## Calculated minimum direct gaps of crystals that contain lead

The following table holds calculated values. It gives the minimum direct gaps for 8 crystals that contain lead. The calculations used G0W0@r2SCAN in VASP. The crystal structures had been relaxed beforehand with a different method, HSE06. The column for mean atomic mass needs no calculation. It is taken from the chemical formula.

```
crystal,mean atomic mass (u),minimum direct gap (eV)
ZrAl2PbO6 (R32),44.84,4.7
Li8SnPbO8 (Amm2),28.30,4.1
ZrSnPb2O6 (Pmm2),72.03,3.8
Ti3Pb2O8 (C2/m),52.77,3.8
CsPbI3 (Cmcm),144.16,3.7
Ca2PbO4 (I4/mmm),50.19,3.2
CdPb5S6 (C2/m),111.73,1.4
MgSnPbSe3 (P3m1),97.85,0.6
```

- Among these crystals, the minimum direct gap is largest for ZrAl2PbO6 (4.7 eV). It is smallest for MgSnPbSe3 (0.6 eV).
- In most cases, the crystal with the larger minimum direct gap has the lower mean atomic mass.
- Compare ZrSnPb2O6 with Ca2PbO4. The minimum direct gap is larger for ZrSnPb2O6 (3.8 eV against 3.2 eV). The mean atomic mass is higher for ZrSnPb2O6 (72.03 u against 50.19 u). This runs against the tendency.
- Likewise, CsPbI3 has a larger minimum direct gap than MgSnPbSe3, with 3.7 eV against 0.6 eV. Despite this, the mean atomic mass of CsPbI3 is higher than that of MgSnPbSe3, with 144.16 u against 97.85 u.
- The 5 crystals that contain oxygen have a mean minimum direct gap of 3.9 eV. The remaining crystals have a mean of 1.9 eV.